Calculated mean nearest-neighbour distance and band gap of crystals of space group R3 that contain selenium

Calculated values of mean nearest-neighbour distance and band gap are given below for 12 crystals of space group R3 that contain selenium. All were obtained with PBE using CP2K.

| crystal | mean nearest-neighbour distance (Å) | band gap (eV) |
|---|---|---|
| Pd4Se3S5 | 2.3172 | 0.00 |
| AlGa2InSe6 | 2.5796 | 0.00 |
| Al3GaSe6 | 2.5555 | 0.30 |
| ScAlGa2Se6 | 2.5691 | 0.47 |
| K6NbVSe8 | 2.7388 | 1.29 |
| K6TaNbSe8 | 2.7783 | 1.84 |
| LuAlGa2Se6 | 2.5655 | 0.17 |
| K6NbPSe8 | 2.7098 | 1.71 |
| AlGaIn2Se6 | 2.5832 | 0.00 |
| K6NbSbSe8 | 2.8094 | 1.30 |
| K6NbAsSe8 | 2.7517 | 1.20 |
| ScAlGaInSe6 | 2.6047 | 0.77 |

Where the band gap is larger, the mean nearest-neighbour distance is, as a rule, larger too. This tendency is not followed by Al3GaSe6 and AlGa2InSe6. Although Al3GaSe6 has the larger band gap (0.30 eV against 0.00 eV), its mean nearest-neighbour distance is smaller (2.5555 Å against 2.5796 Å). A further exception is given by ScAlGa2Se6 and AlGaIn2Se6. The band gap of ScAlGa2Se6 (0.47 eV) is larger than that of AlGaIn2Se6 (0.00 eV), yet the mean nearest-neighbour distance of ScAlGa2Se6 (2.5691 Å) is smaller than that of AlGaIn2Se6 (2.5832 Å).

It is usual for band gaps from PBE to fall below the measured ones.